Calculations with LDA, performed in SIESTA 5.4.2, provide the maximum zone-centre phonon frequency without LO shift, longitudinal speed of sound and Debye temperature of the 12 crystals of space group F-43m gathered in the following table.

```
crystal,"max. phonon at Γ, no LO shift (cm⁻¹)",longitudinal speed of sound (km/s),elastic Debye temperature (K)
LiYCu4,357,4.98,337.65
Mg4HfSiO8,863,7.36,603.77
HfMnIrGe,230,4.68,305.03
SiSn6O8,836,3.77,250.50
Mg4SiSnO8,796,7.99,670.09
MgGa4CdO8,753,6.76,505.12
Li2CuPb,390,3.70,277.12
LiAlPtSn,348,3.93,201.96
TiSiO4,1095,9.05,456.32
BaSnSO6,743,6.97,587.66
Mn2FeSb,257,5.99,434.56
TiMnIrGe,251,5.89,437.32
```

A higher longitudinal speed of sound generally goes along with a higher Debye temperature in this set. Not every pair follows this pattern. Although LiAlPtSn has a higher longitudinal speed of sound than Li2CuPb, 3.93 km/s versus 3.70 km/s, its Debye temperature of 201.96 K is lower than that of Li2CuPb, which is 277.12 K.

Among these crystals, Mg4SiSnO8 has the highest Debye temperature, at 670.09 K, while LiAlPtSn has the lowest, at 201.96 K. The mean Debye temperature is 592.99 K among the 3 crystals that contain magnesium and 365.35 K among the remaining ones.